For this numerical experiment the density of states near the Fermi level and defect formation energy of 11 point defects in crystals that contain carbon were calculated with LDA, using CP2K, and the results are collected in the following table.

| crystal | crystal structure | defect | DOS within 0.4 eV of the Fermi level (states/eV per atom) | defect formation energy (eV) |
|---|---|---|---|---|
| Ti4VCrC4 | C2/m | Cr-on-Ti antisite (site 1 of 2), cell of 30 atoms | 0.563 | 1.10 |
| Mo2BC | R-3m | B vacancy, cell of 27 atoms | 0.495 | 0.00 |
| Si3C | R-3m | Si vacancy (next to 3 C), cell of 31 atoms | 0.236 | 3.96 |
| ScZr2C3 | I4/mmm | B interstitial, cell of 31 atoms | 0.234 | -0.13 |
| Ti2CN | R-3m | Ti vacancy, +1.5% biaxial strain in the (0001) plane, cell of 27 atoms | 0.216 | 6.55 |
| Si2Ge5C | P3m1 | Si vacancy (next to 4 Ge), −0.5% biaxial strain in the (0001) plane, cell of 31 atoms | 0.200 | 1.92 |
| Ge3C | P3m1 | C vacancy, cell of 35 atoms | 0.171 | -0.71 |
| Si2GeC | P6_3mc | Si-on-C antisite, cell of 32 atoms | 0.158 | -0.26 |
| Si4GeC3 | P-4m2 | F interstitial, cell of 33 atoms | 0.153 | -2.27 |
| Ge2Sn3C | P3m1 | Ge-on-C antisite, cell of 24 atoms | 0.110 | -2.95 |
| Si4Ge3C | P-43m | Ge-on-C antisite, cell of 32 atoms | 0.059 | -1.80 |

The density of states near the Fermi level of the Cr-on-Ti antisite in Ti4VCrC4, 0.563 states/eV per atom, is the highest in the set, whereas that of the Ge-on-C antisite in Si4Ge3C, 0.059 states/eV per atom, is the lowest. Crystals with a higher density of states near the Fermi level tend to have a higher defect formation energy as well, although the trend is not strict.

One pair that departs from this trend is the Cr-on-Ti antisite in Ti4VCrC4 and the Ti vacancy in Ti2CN. Although the density of states near the Fermi level of the Cr-on-Ti antisite in Ti4VCrC4 is higher (0.563 states/eV per atom compared with 0.216 states/eV per atom), its defect formation energy of 1.10 eV is lower than the 6.55 eV found for the Ti vacancy in Ti2CN. If only the 6 crystals that contain germanium are considered, the average density of states near the Fermi level is 0.142 states/eV per atom, whereas the other crystals give an average of 0.349 states/eV per atom. Although the density of states near the Fermi level is almost identical for the Si vacancy in Si3C (0.236 states/eV per atom) and the B interstitial in ScZr2C3 (0.234 states/eV per atom), their defect formation energy differs markedly, at 3.96 eV against -0.13 eV. Each defect is taken as neutral, and its energy is counted for atoms exchanged with the pure elements.